**Crystals of space group Cmmm: calculated mean nearest-neighbour distance and formation energy**

We calculated the mean nearest-neighbour distance and formation energy of 17 crystals of space group Cmmm with WC in SIESTA. The results are collected in the table.

```
crystal     mean nearest-neighbour distance (Å)  formation energy (eV/atom)
La3Sc2TiO9                                 2.11                     -3.4817
Hf3VO8                                     1.99                     -3.3158
LaTaO4                                     2.05                     -3.1857
SrZr2PbO6                                  2.20                     -3.1351
La3TiBi2O9                                 2.16                     -2.2449
VW3O8                                      1.95                     -2.1935
VRu2WO8                                    1.93                     -1.8459
ZrTiS4                                     2.43                     -1.4924
MgZnSn2O4                                  2.16                     -1.3440
InTl2Br3                                   3.38                     -0.9466
ZrHfCo4Si4                                 2.36                     -0.8282
Pd2Pt                                      2.75                     -0.0227
Mn3Zn4Cu                                   2.58                      0.0116
FeCo3                                      2.47                      0.0261
Mn3Zn4Ag                                   2.61                      0.0483
NiCu                                       2.42                      0.0613
Al3In                                      2.96                      0.1398
```

As a tendency, the mean nearest-neighbour distance is larger for the crystals with a higher formation energy. The tendency fails for NiCu and InTl2Br3. Although NiCu has the higher formation energy, 0.0613 eV/atom against -0.9466 eV/atom, its mean nearest-neighbour distance of 2.42 Å is smaller than the 3.38 Å of InTl2Br3. Of the crystals in the table, 8 contain oxygen. Their mean formation energy is -2.5933 eV/atom, while the others average -0.3336 eV/atom. The formation energy ranges from -3.4817 eV/atom for La3Sc2TiO9 to 0.1398 eV/atom for Al3In.